**Calculated density of states near the Fermi level and Fermi velocity of crystals that contain aluminium**

We calculated the density of states near the Fermi level and Fermi velocity of 11 crystals that contain aluminium with WC, using FLEUR MaX-R8.1, and collected the results in the table. The crystal structures were relaxed beforehand with another method, PBEsol. The mean atomic mass column needs no calculation of the crystal. The formula fixes it.

<table>
<tr><th>crystal</th><th>structure</th><th>DOS within 0.2 eV of the Fermi level (states/eV per atom)</th><th>mean atomic mass (u)</th><th>mean Fermi velocity (×10⁵ m/s)</th></tr>
<tr><td>AlAgTe2</td><td>P3m1</td><td>0.182</td><td>97.51</td><td>2.89</td></tr>
<tr><td>LiAl</td><td>Fd-3m</td><td>0.193</td><td>16.96</td><td>5.36</td></tr>
<tr><td>LiAl2Ni</td><td>Heusler</td><td>0.247</td><td>29.90</td><td>9.32</td></tr>
<tr><td>AlCu</td><td>CsCl type</td><td>0.317</td><td>45.26</td><td>8.97</td></tr>
<tr><td>TiAlNiRu</td><td>P4mm</td><td>0.371</td><td>58.65</td><td>3.70</td></tr>
<tr><td>AlAg</td><td>CsCl type</td><td>0.452</td><td>67.43</td><td>8.58</td></tr>
<tr><td>Al3Ru</td><td>R-3m</td><td>0.454</td><td>45.50</td><td>7.44</td></tr>
<tr><td>AlNiCu2</td><td>R-3m</td><td>0.631</td><td>53.19</td><td>4.21</td></tr>
<tr><td>NbAl2Co</td><td>P4/mmm</td><td>0.770</td><td>51.45</td><td>3.50</td></tr>
<tr><td>AlPd3</td><td>Cu3Au type</td><td>0.797</td><td>86.56</td><td>3.55</td></tr>
<tr><td>TiAlCuIr</td><td>F-43m</td><td>0.828</td><td>82.65</td><td>2.76</td></tr>
</table>

There is a clear tendency in the table. Crystals whose mean atomic mass is higher usually have a Fermi velocity that is lower. NbAl2Co and AlAg break the rule: AlAg has a higher mean atomic mass (67.43 u against 51.45 u) and still a higher Fermi velocity (8.58 ×10⁵ m/s against 3.50 ×10⁵ m/s). Start with the extremes: the Fermi velocity is highest for LiAl2Ni, at 9.32 ×10⁵ m/s, and lowest for TiAlCuIr, at 2.76 ×10⁵ m/s.